**Debye temperature, mean nearest-neighbour distance, Young's modulus and longitudinal speed of sound for a set of crystals of three elements**

For 12 crystals of three elements I computed Debye temperature, mean nearest-neighbour distance, Young's modulus and longitudinal speed of sound at the PET-MAD-S 1.6 level in UPET. The table gives the values.

| crystal | elastic Debye temperature (K) | mean nearest-neighbour distance (Å) | Young's modulus (GPa) | longitudinal speed of sound (km/s) |
|---|---|---|---|---|
| TaVC (P3m1) | 470.78 | 2.087 | 300 | 5.9 |
| Al4SbAs3 (P3m1) | 345.81 | 2.490 | 90 | 5.4 |
| BaSr3Si8 (R32) | 324.65 | 2.691 | 74 | 5.2 |
| Zn4SeS3 (P-43m) | 331.49 | 2.356 | 86 | 5.1 |
| Zn4SeS3 (P3m1) | 329.76 | 2.347 | 85 | 5.1 |
| GaInAs2 (P-4m2) | 272.10 | 2.520 | 81 | 4.3 |
| SnSeS (Imma) | 251.46 | 2.631 | 63 | 3.9 |
| Y4P2Se3 (P-43m) | 134.21 | 2.747 | 17 | 3.8 |
| Sr2AsBr (R-3m) | 224.33 | 3.140 | 49 | 3.7 |
| Ga5GePb2 (P3m1) | 170.12 | 2.629 | 42 | 3.2 |
| Pb2IN (R-3m) | 167.60 | 2.832 | 52 | 3.0 |
| GaInBi2 (R-3m) | 148.40 | 3.012 | 43 | 2.8 |

- The largest mean nearest-neighbour distance in the table belongs to Sr2AsBr (3.140 Å), the smallest to TaVC (2.087 Å).
- As a rule, the mean nearest-neighbour distance is smaller where the Debye temperature is higher, though not in every case.
- Sr2AsBr and Y4P2Se3 are an exception. Sr2AsBr has the higher Debye temperature (224.33 K against 134.21 K). Yet its mean nearest-neighbour distance is larger, at 3.140 Å against 2.747 Å.